## Comparing defect formation energy and gap between filled and empty levels across sulfur vacancies

All values in the table are calculated results: the defect formation energy and gap between filled and empty levels of 7 sulfur vacancies, obtained with PBEsol in VASP 6.6.1.

| crystal | crystal structure | defect | defect formation energy (eV) | gap between filled and empty levels (eV) |
|---|---|---|---|---|
| GeS2 | I-42d | S vacancy, cell of 29 atoms | 0.829 | 1.78 |
| TiP2S6 | Fdd2 | S vacancy (site 2 of 3), cell of 35 atoms | 1.343 | 1.15 |
| HfNbS4 | – | S vacancy (next to 2 Hf and 1 Nb), sheet, cell of 35 atoms | 2.345 | 0.03 |
| ZnCd3SeS3 | Ima2 | S vacancy (site 2 of 2), cell of 31 atoms | 2.676 | 1.34 |
| GaS | – | S vacancy, sheet, cell of 35 atoms | 2.885 | 1.10 |
| Zn6Te2SeS3 | Pmm2 | S vacancy (site 1 of 3), cell of 23 atoms | 3.245 | 1.19 |
| Al2SeS | – | S vacancy, sheet, cell of 35 atoms | 3.644 | 1.22 |

The gap between filled and empty levels ranges from 0.03 eV for the S vacancy in HfNbS4 up to 1.78 eV for the S vacancy in GeS2. In this table we could not see any clear relation between the defect formation energy and the gap between filled and empty levels.

We consider neutral defects only, with energies taken relative to the pure elements as the source and sink of atoms.